Band gaps of crystals that contain strontium

For this table I ran VASP with rev-vdW-DF2 on 13 crystals that contain strontium and took their band gaps from the output. The atomic positions and cells were taken from a prior PBE relaxation. The column with the mean atomic mass is taken from the formula, not from the calculations.

```
crystal           structure  mean atomic mass (u)  band gap (eV)
Sr2N                   R-3m                 63.08          0.000
SrRuO3               I4/mcm                 47.34          0.000
Sr2TiRuO6              I4/m                 42.02          0.000
Sr3Ru2O7             I4/mmm                 48.08          0.000
Sr2SnPbO6              C2/m                 59.71          0.863
BaSrTi2O6              Amm2                 41.67          1.780
SrTi2PbO6            P4/mmm                 48.65          1.837
Sr3Zr2O7             I4/mmm                 46.44          3.210
BaSrZr2O6              Amm2                 50.34          3.226
SrZrO3     cubic perovskite                 45.37          3.324
SrZrAl2O6               R32                 32.88          3.518
SrZrO3                 Imma                 45.37          3.570
BaSrHf2O6             Fm-3m                 67.79          3.612
```

I looked for a trend between band gap and mean atomic mass, but the values look scattered. Although SrZrO3 (Imma) and BaSrHf2O6 are about level in band gap, at 3.570 eV and 3.612 eV, they are well apart in mean atomic mass, at 45.37 u and 67.79 u. I averaged the band gap separately: 0.000 eV for the 3 crystals that contain ruthenium, and 2.494 eV for the rest.